# Calculated surface energy and mean nearest-neighbour distance for films that contain tantalum

Each row gives one of 15 films that contain tantalum, with the surface energy and mean nearest-neighbour distance calculated with LDA in VASP.

| crystal | crystal structure | film | surface energy (J/m²) | mean nearest-neighbour distance (Å) |
|---|---|---|---|---|
| Ta2VCN2(010) | Amm2 | 4.5 Å | 3.843 | 1.904 |
| Ta2O5(010) | Cmmm | 19.4 Å | 0.904 | 1.923 |
| TaVC2(10-10) | R-3m | 3.5 Å | 3.236 | 2.018 |
| Li2TaSbN4(010) | C2/m | 4.6 Å | 2.364 | 2.022 |
| TaNbN2(11-20) | P-6m2 | 5.8 Å | 3.447 | 2.089 |
| TaNbC2(110) | P4/mmm | 4.4 Å | 2.059 | 2.119 |
| TaNb2CN2(001) | Immm | 14.0 Å | 2.217 | 2.136 |
| TaSi(0001) | P6_3/mmc | 14.8 Å | 1.589 | 2.443 |
| TaNbAsP(100) | Imm2 | 6.7 Å | 2.792 | 2.462 |
| TaAl2Ni(100) | I-4m2 | 3.7 Å | 1.951 | 2.494 |
| TaW5(100) | P2/m | 5.5 Å | 4.038 | 2.541 |
| TaWMo(100) | Fmm2 | 6.3 Å | 3.982 | 2.574 |
| TaMo4(110) | I4/m | 14.9 Å | 3.552 | 2.635 |
| Ta2NbAl9(100) | C2/m | 4.2 Å | 2.457 | 2.667 |
| TaNbSb2(100) | Imm2 | 3.7 Å | 1.593 | 2.719 |

No clear link between the mean nearest-neighbour distance and the surface energy appears in these data. The mean nearest-neighbour distance ranges from 1.904 Å for Ta2VCN2(010) to 2.719 Å for TaNbSb2(100).